Using UPET 0.3.1 with PET-OMat-S, we calculated the distance to the site's neighbours and substitution energy of 10 point defects in crystals that contain tellurium, and the results are collected in the table.

```
crystal,crystal structure,defect,mean distance to neighbours (Å),substitution energy (eV)
WMoTe4,–,"In-doped, sheet, cell of 36 atoms",3.1075,1.67
Pb6Te5Se,P-3m1,"Sb-doped, cell of 36 atoms",3.1027,1.02
PtTe2,CdI2 type,"Fe-doped, cell of 27 atoms",2.5778,1.00
Re3MoTe4S4,R3m,"P-doped, cell of 24 atoms",2.3767,0.76
Cd2TeSe,P-4m2,"Ga-doped, cell of 32 atoms",2.6082,0.50
Bi3SbTe6,–,"Mn-doped, sheet, cell of 20 atoms",2.9110,0.36
PtTe,R-3m,"Sb-doped, +1% biaxial strain in the (0001) plane, cell of 28 atoms",2.6236,0.24
Cd4TeS3,P3m1,"Cl-doped, cell of 32 atoms",2.8868,-0.12
Mo4Te4SeS3,–,"Ta-doped, sheet, cell of 48 atoms",2.6337,-0.51
Hf2Te3S3,–,"Se-doped, sheet, cell of 32 atoms",2.8306,-0.51
```

Sorted by substitution energy, the crystals fall in no recognizable order of distance to the site's neighbours. Values of distance to the site's neighbours range from 2.3767 Å for P-doped Re3MoTe4S4 up to 3.1075 Å for In-doped WMoTe4. The defects are neutral, and their energies are for atoms exchanged with the pure elements.